### Table of computed volume per atom and density for crystals that contain tantalum

Below we give the volume per atom and density for 10 crystals that contain tantalum, as calculated with r2SCAN in the unnamed plane-wave code.

```
crystal	structure	volume per atom (Å³)	density (g/cm³)
Ta3MoC4	Pmmm	10.94	13.033
TaNb2C3	Amm2	11.57	9.635
TaWN2	Cm	12.37	13.181
TaNbGa2O8	Cm	12.43	6.024
TaVSi4	P2	13.53	7.041
TaW2Si6	Fmmm	13.75	9.620
Ta3NbSi4	Pmmm	15.69	9.896
TaNbAl6	Cmmm	15.70	5.762
TaTeS	F-43m	24.78	7.609
Na3TaSe4	I-43m	26.05	4.508
```

The volume per atom ranges from 10.94 Å³ for Ta3MoC4 to 26.05 Å³ for Na3TaSe4. The volume per atom and the density run in opposite directions: where the volume per atom is larger, the density is usually lower. One exception is Ta3NbSi4: its volume per atom is larger than that of TaNbGa2O8 (15.69 Å³ against 12.43 Å³), yet its density is higher (9.896 g/cm³ against 6.024 g/cm³). The higher density of Ta3NbSi4 compared with TaNbGa2O8, despite its larger volume per atom, follows from its heavier atoms: the mean atomic mass is 94 u for Ta3NbSi4 and 45 u for TaNbGa2O8. Density is mean atomic mass over volume per atom. The density separates TaWN2 (13.181 g/cm³) from TaNbGa2O8 (6.024 g/cm³), even though their volume per atom nearly matches (12.37 Å³ and 12.43 Å³).